**Formation energy, elastic constant C44 and Debye temperature of crystals that contain bismuth**

For 17 crystals that contain bismuth, the table gives the formation energy, elastic constant C44 and Debye temperature as SevenNet-0 calculations in SevenNet 0.13.0 yield them.

```
crystal         structure  formation energy (eV/atom)  C44 (GPa)  elastic Debye temperature (K)
RbLi2BiI6           Fm-3m                       −0.76       2.74                         116.45
RbNa2BiI6           Fm-3m                       −0.89       3.83                         126.78
TlBiTe2              R-3m                       −0.34      17.21                         126.97
TlBiF4            P-42_1m                       −2.20       4.15                         137.45
KBa4Bi3O           I4/mcm                       −1.28      12.12                         140.46
Na6BiSb             P-6m2                       −0.41       5.54                         148.30
Na6BiAs             P-6m2                       −0.39       6.45                         151.56
Na6BiP              P-6m2                       −0.32       7.42                         168.41
AlBi3O6                R3                       −1.60      23.01                         188.00
Al2In2BiAs3           R3m                       −0.23      14.90                         189.96
YRuBi        half-Heusler                       −0.45      21.96                         195.19
Al4Bi2SbP            P3m1                       −0.09      16.34                         198.45
KNaBi2O6               R3                       −1.21      15.00                         254.14
YBiO3               P-3m1                       −2.35      44.78                         278.28
GaIn2BiO6              R3                       −1.52      46.78                         357.67
LiSn2BiO6              R3                       −1.59      54.20                         387.30
Li2TaBiO6              R3                       −1.97      70.71                         424.85
```

- At the top of the range in Debye temperature stands Li2TaBiO6 with 424.85 K. At the bottom stands RbLi2BiI6 with 116.45 K.
- The elastic constant C44 and the Debye temperature mostly rise together in this table.
- TlBiTe2 and Na6BiP run against this trend: TlBiTe2 has the higher elastic constant C44 (17.21 GPa against 7.42 GPa), yet its Debye temperature is lower, 126.97 K against 168.41 K.
- Replacing one element by the next in its group lowers the Debye temperature each time: Na6BiP 168.41 K, Na6BiAs 151.56 K, Na6BiSb 148.30 K.
- Of the crystals in the table, 7 contain oxygen. Their mean Debye temperature is 290.10 K, against 155.95 K for the remainder.